Change in volume per atom, substitution energy and density of states near the Fermi level of aluminium-doped crystals

For 6 aluminium-doped crystals, the table gives the change in volume per atom, substitution energy and density of states near the Fermi level as calculated with LDA in the unnamed code.

```json
[
  {"crystal": "Co2B", "crystal structure": "I4/mcm", "defect": "Al-doped, cell of 24 atoms", "change in volume (%)": 4.498, "substitution energy (eV)": 1.74, "DOS within 0.4 eV of the Fermi level (states/eV per atom)": 1.1},
  {"crystal": "FeCoNi2B4", "crystal structure": "Pm", "defect": "Al-doped, cell of 32 atoms", "change in volume (%)": 1.667, "substitution energy (eV)": 1.86, "DOS within 0.4 eV of the Fermi level (states/eV per atom)": 0.4},
  {"crystal": "SiSn", "crystal structure": "Cm", "defect": "Al-doped, cell of 32 atoms", "change in volume (%)": 0.294, "substitution energy (eV)": -0.09, "DOS within 0.4 eV of the Fermi level (states/eV per atom)": 0.1},
  {"crystal": "VZn3", "crystal structure": "Cu3Au type", "defect": "Al-doped, cell of 32 atoms", "change in volume (%)": 0.250, "substitution energy (eV)": -0.53, "DOS within 0.4 eV of the Fermi level (states/eV per atom)": 0.5},
  {"crystal": "MnPt3", "crystal structure": "Cu3Au type", "defect": "Al-doped, cell of 32 atoms", "change in volume (%)": 0.018, "substitution energy (eV)": -1.95, "DOS within 0.4 eV of the Fermi level (states/eV per atom)": 0.8},
  {"crystal": "PtSn2", "crystal structure": "fluorite", "defect": "Al-doped, cell of 24 atoms", "change in volume (%)": -1.868, "substitution energy (eV)": -0.59, "DOS within 0.4 eV of the Fermi level (states/eV per atom)": 0.3}
]
```

Of all crystals listed, Al-doped Co2B shows the largest change in volume per atom, at 4.498 %, while Al-doped PtSn2 shows the smallest, at -1.868 %. The substitution energy and the change in volume per atom follow a common tendency, with a higher substitution energy generally going with a larger change in volume per atom. Al-doped FeCoNi2B4 departs from this trend: its substitution energy is higher than that of Al-doped Co2B (1.86 eV against 1.74 eV), yet its change in volume per atom is smaller (1.667 % against 4.498 %). We consider neutral defects only, and the energies assume atoms exchanged with the pure elements.